Debye temperature and elastic constant C13 of crystals that contain rhodium

In this table, 8 crystals that contain rhodium appear with their Debye temperature and elastic constant C13. None of the numbers were measured. All were calculated with PBEsol in GPAW.

```
crystal            elastic Debye temperature (K)  C13 (GPa)
Al2NiRh (P4/mmm)                          490.30     160.94
Fe2CoRh (P4/mmm)                          453.76     194.76
RhRu2 (CdI2 type)                         557.68     147.04
AlNiRh (P3m1)                             469.01     113.82
NbRhIr2 (P4/mmm)                          472.16     228.12
TiAl2Rh (P3m1)                            437.45     101.28
Al4CoRh2Ru (P4mm)                         561.55     141.42
AgRh3 (P4/mmm)                            404.83     167.55
```

Between elastic constant C13 and Debye temperature there is no evident trend across the listed crystals. At the top end of the Debye temperature range stands Al4CoRh2Ru with 561.55 K. The bottom end is AgRh3 with 404.83 K.